Below are the density and mean nearest-neighbour distance of 8 crystals of space group Pm, as calculated using SevenNet-0 in SevenNet 0.13.0.

```
crystal,density (g/cm³),mean nearest-neighbour distance (Å)
Pt8Si7Ge,12.10,2.4327
NiPt2RuSi4,9.72,2.4054
Zr3WSi2Ge2,7.85,2.6159
NiPdSiGe,7.71,2.3969
TaNbO5,5.88,1.9496
Ga3InAs4,5.14,2.5109
AlInSbAs,4.74,2.6030
AlGaCd2As2S2,4.52,2.4265
```

For density, the extremes are Pt8Si7Ge at 12.10 g/cm³ and AlGaCd2As2S2 at 4.52 g/cm³, the former being the highest and the latter the lowest in the table. Comparing mean nearest-neighbour distance with density across the table shows no obvious pattern. Zr3WSi2Ge2 and AlInSbAs have nearly the same mean nearest-neighbour distance (2.6159 Å and 2.6030 Å) but clearly different densities (7.85 g/cm³ and 4.74 g/cm³). Splitting the table, the 4 crystals that contain silicon give a mean density of 9.35 g/cm³ and the others 5.07 g/cm³.

Whether each of these crystals can actually be prepared is not shown by such calculations, and some of them are purely hypothetical.